What follows are 7 point defects in crystals that contain sulfur with their defect formation energy and maximum shift of a host atom. Every value comes from our own PBE+D3(BJ) calculations in Quantum ESPRESSO 7.5.

```
crystal,crystal structure,defect,defect formation energy (eV),max. shift of a host atom (Å)
SnS2,CdI2 type,"Sn vacancy, −1.2% biaxial strain in the (0001) plane, cell of 26 atoms",2.87,0.760
In2SeS,R3m,"In vacancy (next to 1 In and 3 Se), cell of 27 atoms",2.55,1.232
In4Se3S,P3m1,"Se-on-In antisite (site 3 of 4), cell of 32 atoms",2.25,0.554
BiSCl,Pnma,"S interstitial, cell of 25 atoms",1.44,0.682
GaIn2S4,P3m1,"S vacancy (next to 3 In), cell of 27 atoms",0.36,0.498
GaInS2,R3m,"O interstitial, cell of 29 atoms",-0.54,0.553
GeSnS4,P3m1,"Sn-on-Ge antisite, cell of 24 atoms",-0.60,0.100
```

The defect formation energy ranges from -0.60 eV for the Sn-on-Ge antisite in GeSnS4 up to 2.87 eV for the Sn vacancy in SnS2. If you sort by maximum shift of a host atom, you will see the defect formation energy climb along with it for most of the crystals, though not for every one. Take the In vacancy in In2SeS (maximum shift of a host atom 1.232 Å, defect formation energy 2.55 eV) and the Sn vacancy in SnS2 (maximum shift of a host atom 0.760 Å, defect formation energy 2.87 eV). The first has the larger maximum shift of a host atom, but its defect formation energy is lower, which goes against the trend. Although the Se-on-In antisite in In4Se3S and the O interstitial in GaInS2 are close in maximum shift of a host atom (0.554 Å and 0.553 Å), they are well apart in defect formation energy (2.25 eV and -0.54 eV). Keep in mind that the defects are neutral and that their energies assume atoms are exchanged with the pure elements.